Zinc vacancies: calculated outward shift of the neighbours, maximum shift of a host atom and defect formation energy

Listed below are the calculated outward shift of the neighbours, maximum shift of a host atom and defect formation energy of 9 zinc vacancies. All values come from PET-OMat-S+D3(BJ) calculations carried out in UPET 0.3.1.

```
crystal     crystal structure                                                                defect  mean outward shift of neighbours (Å)  max. shift of a host atom (Å)  defect formation energy (eV)
Mg2Zn3CdO6                 R3                                          Zn vacancy, cell of 23 atoms                                 0.269                           0.34                           5.7
MgZn2O3                P6_3mc                            Zn vacancy (site 1 of 2), cell of 47 atoms                                 0.193                           0.34                           5.4
HfZn2SnO6                  R3                            Zn vacancy (site 2 of 2), cell of 39 atoms                                 0.158                           0.19                           5.3
Mg3ZnS4                 Pm-3m                                          Zn vacancy, cell of 31 atoms                                 0.144                           0.14                           2.6
Mg2ZnO3                 P-3m1  Zn vacancy, +3% biaxial strain in the (0001) plane, cell of 23 atoms                                 0.096                           0.10                           5.3
Zn3CdHgS5                 R3m                            Zn vacancy (site 1 of 3), cell of 29 atoms                                -0.053                           0.31                           3.8
Zn5CdS6                  P3m1                            Zn vacancy (site 1 of 5), cell of 35 atoms                                -0.076                           0.15                           3.9
MgZnSe2                  P3m1                                          Zn vacancy, cell of 35 atoms                                -0.154                           0.40                           3.4
ZnGeP2                  I-42d                                          Zn vacancy, cell of 31 atoms                                -0.288                           0.29                           2.7
```

As a general tendency, the outward shift of the neighbours is larger where the defect formation energy is higher. The tendency does not hold for every pair. For the Zn vacancy in Zn5CdS6, the defect formation energy is higher than for the Zn vacancy in Mg3ZnS4 (3.9 eV and 2.6 eV), but the outward shift of the neighbours is smaller (-0.076 Å and 0.144 Å). Among these crystals, the outward shift of the neighbours of the Zn vacancy in Mg2Zn3CdO6 is the largest, at 0.269 Å. That of the Zn vacancy in ZnGeP2 is the smallest, at -0.288 Å.

Each defect is taken to be neutral, and its energy is referred to the pure elements as the source and sink of atoms.